# Calculated effective hole mass, bulk modulus and shear modulus for crystals that contain strontium

For 6 crystals that contain strontium we now have effective hole mass, bulk modulus and shear modulus, calculated at the LDA level in GPAW. They are all in the table.

```
crystal     structure  hole mass (mₑ)  bulk modulus (GPa)  shear modulus (GPa)
Ba3SrLi4P4       C2/m             0.2                  47                   34
SrAlGeH          P3m1             0.5                  57                   45
BaSrZrTiO6      F-43m             1.2                 187                  108
BaSr3Li4P4       C2/m             0.2                  50                   38
Sr2ZrPbO6      P4/mmm             0.8                 160                   81
BaSrLi2P2        Imm2             0.2                  49                   36
```

Roughly speaking, shear modulus follows effective hole mass: a larger effective hole mass mostly goes with a higher shear modulus. Mean effective hole mass: 0.2 mₑ for the 3 crystals that contain phosphorus, 0.8 mₑ for all others.